For 12 crystals that contain phosphorus, the table reports minimum direct gap, formation energy and volume per atom as obtained from calculations with r2SCAN. These calculations were carried out in VASP 6.6.1. The mean atomic mass is not a calculated result. It follows directly from the chemical formula.

| crystal | structure | minimum direct gap (eV) | mean atomic mass (u) | formation energy (eV/atom) | volume per atom (Å³) |
|---|---|---|---|---|---|
| KScPBr | R3m | 2.5 | 48.7 | -1.51 | 26.71 |
| AlCdPS | R3m | 2.3 | 50.6 | -0.78 | 22.48 |
| SnP2H5CI3 | Amm2 | 1.5 | 48.2 | -0.02 | 25.85 |
| Sc2BeP2S | P-6m2 | 1.5 | 32.2 | -1.13 | 21.34 |
| BaCdPF | P4/nmm | 1.4 | 74.9 | -2.05 | 22.50 |
| Mg3Zn3P4 | P-43m | 1.2 | 39.3 | -0.37 | 19.39 |
| Zn2Si2SbAsP2 | P1 | 1.1 | 55.7 | -0.24 | 21.45 |
| MgCuP | P4/nmm | 0.9 | 39.6 | -0.49 | 14.91 |
| Al8Sb3As3P2 | P3m1 | 0.6 | 54.2 | -0.45 | 24.61 |
| In2BP3 | I-4m2 | 0.6 | 55.6 | -0.04 | 20.40 |
| Al2B3As2P3 | Imm2 | 0.5 | 32.9 | -0.23 | 15.76 |
| InB3Sb2P2 | R3m | 0.2 | 56.6 | 0.15 | 18.24 |

Where the volume per atom is larger, the minimum direct gap is usually larger as well. A counterexample is found in Al8Sb3As3P2 and Sc2BeP2S. With 24.61 Å³ against 21.34 Å³, Al8Sb3As3P2 has the larger volume per atom. With 0.6 eV against 1.5 eV, its minimum direct gap is still smaller than that of Sc2BeP2S. At 26.71 Å³, the volume per atom of KScPBr is the largest in the set. At 14.91 Å³, that of MgCuP is the smallest. Crystals that contain boron number 3 in this table. Their mean volume per atom is 18.13 Å³, compared with 22.14 Å³ for the others. The calculations do not establish that all of these crystals can be made. Several exist only as theoretical structures.